Calculated values of Poisson's ratio and elastic constant C11 for 7 crystals of space group P3_121 follow. Method: PBEsol. Program: VASP 6.6.1.

```
crystal  Poisson's ratio  C11 (GPa)
HgTe                0.30       48.1
InPO4               0.27       26.8
S                   0.26        6.9
Te                  0.24       53.9
Se                  0.22       37.0
B2S3                0.18       69.6
SiO2                0.04       75.5
```

Where the Poisson's ratio is higher, the elastic constant C11 is usually lower. HgTe runs against this: its Poisson's ratio is higher than that of S (0.30 against 0.26), yet its elastic constant C11 is higher (48.1 GPa against 6.9 GPa).